Calculations with optB88-vdW in CP2K 2026.2 provided the volume per atom, density and band gap of 8 crystals that contain sulfur, which are presented in the following table. It should be added that the mean atomic mass follows from the formula alone and is not an outcome of the calculations.

\begin{tabular}{lrrrrr}
\hline
crystal & structure & volume per atom (Å³) & mean atomic mass (u) & density (g/cm³) & band gap (eV) \\
\hline
Sn5Se7S3 & P3m1 & 26.26 & 82.84 & 5.237 & 0.41 \\
SiSeS & Pbcm & 26.57 & 46.37 & 2.898 & 1.90 \\
TiNbSeS3 & P3m1 & 20.49 & 52.65 & 4.268 & 0.00 \\
Y4AsPS3 & P-6m2 & 25.02 & 61.97 & 4.113 & 0.00 \\
Ba3SnS4 & Pm-3m & 32.01 & 82.37 & 4.273 & 1.20 \\
ZnPbS2 & P3m1 & 27.29 & 84.17 & 5.122 & 0.76 \\
OsS2 & rutile & 17.83 & 84.78 & 7.897 & 0.00 \\
CuBiSCl2 & Cmcm & 22.46 & 75.10 & 5.552 & 0.60 \\
\hline
\end{tabular}

Sn5Se7S3 and SiSeS have nearly the same volume per atom (26.26 Å³ and 26.57 Å³), yet their band gap values differ clearly, at 0.41 eV against 1.90 eV. For most pairs of crystals in the table, the one with the larger volume per atom also has the larger band gap. Sn5Se7S3 and CuBiSCl2 go against this tendency. Sn5Se7S3 has the larger volume per atom of the two (26.26 Å³ against 22.46 Å³). Yet its band gap is smaller: 0.41 eV against 0.60 eV.